The table lists density of states near the Fermi level, formation energy, net spin moment per atom and degree of spin polarisation near the Fermi level for 12 crystals of four elements, all computed with PBE in VASP. These results say nothing about whether each crystal can be synthesised, and a few of them exist only on paper.

\begin{tabular}{lrrrrr}
\hline
crystal & structure & DOS within 0.2 eV of the Fermi level (states/eV per atom) & formation energy (eV/atom) & net moment per atom (μB) & degree of spin polarisation (\%) \\
\hline
HfFe5Ge2Sn2 & Cm & 0.7 & -0.040 & 0.838 & 26.91 \\
Ba2LaIrO6 & R-3 & 0.4 & -2.325 & 0.200 & 90.54 \\
Cs2Mn3SeN2 & P6/mmm & 0.5 & 0.100 & 1.716 & 48.06 \\
MnFe3CoNi3 & P-4m2 & 1.1 & 0.036 & 1.753 & 36.97 \\
MnNiGeSn & F-43m & 0.9 & 0.282 & 1.057 & 22.25 \\
ZrNb2CrN4 & Cm & 0.4 & -0.915 & 0.198 & 5.22 \\
Sr2FeOsO6 & P4/mmm & 0.4 & -1.879 & 0.534 & 22.91 \\
MnAlCoSn & F-43m & 0.6 & 0.159 & 1.077 & 49.85 \\
MnFe2Co2Ni & P4/mmm & 0.9 & -0.014 & 2.150 & 59.09 \\
Ti4CoNiCu2 & P4mm & 0.9 & -0.175 & 0.138 & 17.82 \\
Ni2CuTeO6 & R3 & 0.4 & -0.779 & 0.100 & 93.36 \\
MgHfFe2Pt2 & Imm2 & 0.7 & -0.538 & 0.806 & 29.98 \\
\hline
\end{tabular}

The formation energy and the net spin moment per atom tend to move together: higher formation energy, larger net spin moment per atom. MnNiGeSn and MnFe2Co2Ni go against this: MnNiGeSn has the higher formation energy (0.282 eV/atom vs -0.014 eV/atom), yet its net spin moment per atom is smaller (1.057 μB vs 2.150 μB). The 5 crystals that contain manganese have a mean net spin moment per atom of 1.551 μB, the others 0.402 μB. The largest net spin moment per atom belongs to MnFe2Co2Ni (2.150 μB) and the smallest to Ni2CuTeO6 (0.100 μB).